Ionisation energy and electron affinity in a set of films that contain aluminium

Below are ionisation energy and electron affinity for 17 films that contain aluminium. They come from calculations with HSE06@PBE, carried out in GPAW 26.7.0. Structural relaxation was done beforehand with PBEsol.

| crystal | crystal structure | film | ionisation energy (eV) | electron affinity (eV) |
|---|---|---|---|---|
| Al3In3SbAs3P2(10-10) | P31m | 12.4 Å | 5.4 | 3.704 |
| AlGa2N3(010) | Imm2 | 4.7 Å | 6.2 | 3.746 |
| Al3As2P(010) | Cc | 17.9 Å | 5.8 | 4.224 |
| AlGa2As3(010) | Cm | 12.1 Å | 5.4 | 3.849 |
| GaAlN2(110) | P4/mmm | 16.6 Å | 5.1 | 3.115 |
| AlGa2AsP2(11-20) | P3m1 | 7.8 Å | 5.7 | 3.945 |
| Al2Ga4SbAsP4(11-20) | – | 8 Å, As at the surface | 5.5 | 3.938 |
| Al2O3(0001) | R-3c | 10.9 Å | 7.9 | 1.355 |
| Al2Ga3AsP4(010) | Cm | 5.8 Å | 5.9 | 4.812 |
| AlGaO3(100) | – | 12 Å, Al at the surface | 8.2 | 3.178 |
| InAlN2(100) | Pmn2_1 | 8.2 Å | 6.2 | 3.975 |
| YAlO3(11-20) | – | 8 Å, O at the surface | 7.7 | 2.077 |
| AlGa2As2P(100) | I-4m2 | 5.9 Å | 5.6 | 4.756 |
| AlBP2(11-20) | P3m1 | 7.0 Å | 5.7 | 3.752 |
| Al4Ga2Sb3As3(11-20) | – | 9 Å, As at the surface | 5.2 | 3.864 |
| Al2AsP(11-20) | R3m | 7.9 Å | 6.0 | 4.055 |
| AlGa4As5(100) | I-4 | 18.0 Å | 5.3 | 3.794 |

Knowing the electron affinity of a crystal here says little about its ionisation energy. The ionisation energy is highest for AlGaO3(100), with 8.2 eV, and lowest for GaAlN2(110), with 5.1 eV.